The longitudinal speed of sound, mean nearest-neighbour distance, formation energy and band gap given here for 10 crystals that contain gallium are calculated values, obtained with PBE+D3(BJ) in CP2K 2026.2.

```
crystal               longitudinal speed of sound (km/s)  mean nearest-neighbour distance (Å)  formation energy (eV/atom)  band gap (eV)
SrGa3 (Cu3Au type)                                   3.8                               3.1585                      -0.235          0.000
GaInSb2 (R3m)                                        3.7                               2.7151                      -0.065          0.000
AlGaIn2Sb4 (I-4)                                     3.9                               2.7118                      -0.082          0.153
GaSb (zinc blende)                                   4.0                               2.6630                      -0.128          0.000
AlGaSbAs (Pm)                                        4.8                               2.5334                      -0.206          0.222
GaInSbP (Pmm2)                                       4.3                               2.5312                      -0.122          0.000
Al3Ga3Sb3As2P (P31m)                                 4.9                               2.4793                      -0.226          0.230
GaAs (zinc blende)                                   4.8                               2.4685                      -0.315          0.319
Ga4SbPN2 (I-42m)                                     5.1                               2.1723                      -0.038          0.000
GaN (zinc blende)                                    7.3                               1.9645                      -0.587          1.574
```

- Among the crystals listed, GaN has the highest longitudinal speed of sound, at 7.3 km/s, and GaInSb2 the lowest, at 3.7 km/s.
- In most cases, the mean nearest-neighbour distance is smaller where the longitudinal speed of sound is higher.
- One departure is seen for SrGa3, whose longitudinal speed of sound of 3.8 km/s is higher than the 3.7 km/s of GaInSb2, while its mean nearest-neighbour distance of 3.1585 Å is larger than the 2.7151 Å of GaInSb2.

Band gaps calculated with PBE+D3(BJ) are usually smaller than measured ones. These results do not indicate whether every crystal listed can be made, and some of the crystals exist only on paper.